# Formation energy, elastic constant C33 and Debye temperature for a set of crystals that contain vanadium

Using UPET 0.3.1 with PET-MAD-S 1.6, we calculated the formation energy, elastic constant C33 and Debye temperature of 13 crystals that contain vanadium. Here are the numbers. Not every crystal here is known to be makeable. Calculations like these cannot show that, and some exist only on paper.

```
crystal     structure  formation energy (eV/atom)  C33 (GPa)  elastic Debye temperature (K)
Ti3Nb2V2N7        R3m                       -1.52     398.47                         692.50
TaV2N3          P-6m2                       -1.34     793.19                         795.16
HfNb2V2N5         R3m                       -1.31     391.45                         524.86
TiVCN          P4/mmm                       -1.24     506.86                         812.17
V4N5             I4/m                       -1.16     643.56                         851.15
Ta2VCN2          P3m1                       -1.05     746.77                         629.14
HfVSiN            R3m                       -0.87     338.92                         432.59
VWN2            P-6m2                       -0.85     678.05                         615.79
Ti3V3Al2C4      P-3m1                       -0.78     314.05                         758.43
VWCN             P3m1                       -0.44     437.47                         515.56
V2Ga           I4/mmm                       -0.23     202.95                         395.99
V2SiAs2S2       P-6m2                       -0.17     165.73                         369.07
V2In           I4/mmm                        0.02     193.77                         386.47
```

The formation energy is highest for V2In (0.02 eV/atom) and lowest for Ti3Nb2V2N7 (-1.52 eV/atom). There is a tendency for a higher formation energy to come with a lower Debye temperature, with some exceptions.

For V4N5 against Ti3Nb2V2N7 it works the other way: the higher formation energy belongs to V4N5 (-1.16 eV/atom against -1.52 eV/atom), but the Debye temperature of V4N5 is higher (851.15 K against 692.50 K). If we take only the 9 crystals that contain nitrogen, the mean formation energy is -1.09 eV/atom. For the rest it is -0.29 eV/atom.